# Calculated values of band gap and effective hole mass across crystals that contain zinc

The table lists the band gap and effective hole mass of 10 crystals that contain zinc. We calculate all values with TASK in GPAW. All calculations use structures that we first relax with HSE06.

| crystal | structure | band gap (eV) | hole mass (mₑ) |
|---|---|---|---|
| ZnO | wurtzite | 2.04 | 0.79 |
| MgZnPbSe3 | P3m1 | 2.27 | 0.78 |
| ZnCdPbSe3 | P3m1 | 2.16 | 0.71 |
| ZnSnPbSe3 | P3m1 | 1.51 | 0.65 |
| ZnHgPbSe3 | P3m1 | 1.55 | 0.64 |
| MgZn2CdS4 | I-42m | 3.75 | 0.57 |
| ZnS | wurtzite | 3.83 | 0.50 |
| ZnBePbSe3 | P3m1 | 1.03 | 0.46 |
| ZnTe | wurtzite | 2.58 | 0.33 |
| ZnTe | P6_422 | 1.54 | 0.26 |

In this set, the band gap does not follow the effective hole mass in any evident way. The effective hole mass ranges from 0.26 mₑ for ZnTe (P6_422) to 0.79 mₑ for ZnO. The 5 crystals that contain lead have a mean effective hole mass of 0.65 mₑ, and the remaining ones a mean effective hole mass of 0.49 mₑ.